### Minimum direct gap, electron affinity and ionisation energy of films with (0001) faces from calculation

We calculated the minimum direct gap, electron affinity and ionisation energy of 8 films with (0001) faces with PBE in GPAW, and the table collects the results. Before these calculations, the crystal structures had been relaxed with PBEsol.

| crystal | crystal structure | film | minimum direct gap (eV) | electron affinity (eV) | ionisation energy (eV) |
|---|---|---|---|---|---|
| Na3Bi(0001) | P6_3/mmc | 4.8 Å | 0.196 | 2.6 | 2.75 |
| C(0001) | P6_3/mmc | 6.2 Å, H-capped | 2.582 | 1.0 | 3.54 |
| CaMg2Sb2(0001) | – | 8 Å, Mg at the surface | 1.677 | 2.5 | 3.99 |
| Si(0001) | P6_3/mmc | 9.5 Å, H-capped | 1.534 | 3.5 | 4.53 |
| Sb(0001) | R-3m | 3.7 Å | 0.988 | 4.1 | 5.09 |
| In2S3(0001) | R-3c | 5.9 Å | 1.429 | 4.5 | 5.88 |
| Ga2O3(0001) | R-3c | 13.4 Å | 2.806 | 4.2 | 6.98 |
| SnO2(0001) | P3_221 | 8.3 Å | 1.874 | 5.5 | 7.34 |

The largest electron affinity belongs to SnO2(0001), at 5.5 eV. The smallest belongs to C(0001), at 1.0 eV. A larger electron affinity tends to go with a higher ionisation energy in this table. Na3Bi(0001) and C(0001) go against this tendency: Na3Bi(0001) has the larger electron affinity (2.6 eV against 1.0 eV), yet its ionisation energy, 2.75 eV, is lower than that of C(0001), 3.54 eV.